# Results for crystals of space group P6_322: shear modulus, bulk modulus and lattice parameter a

Here you will find 6 crystals of space group P6_322 together with their shear modulus, bulk modulus and lattice parameter a. Every value comes from a MACE-MPA-0 calculation run in MACE.

| crystal | shear modulus (GPa) | bulk modulus (GPa) | a (Å) |
|---|---|---|---|
| MgNi2Te3 | 20.17 | 68.09 | 7.146 |
| Zr3C | 39.29 | 111.97 | 5.719 |
| Zr3C2N | 142.47 | 223.51 | 5.641 |
| CrAl5 | 50.75 | 85.87 | 4.809 |
| Zr3CN2 | 139.32 | 219.33 | 5.588 |
| Cu5W | 50.93 | 183.55 | 4.507 |

There is a general trend in the table for the shear modulus to be higher where the bulk modulus is higher. The trend does not hold for Zr3C and CrAl5. Zr3C has a higher bulk modulus than CrAl5 (111.97 GPa and 85.87 GPa). Its shear modulus of 39.29 GPa is still lower than the 50.75 GPa of CrAl5.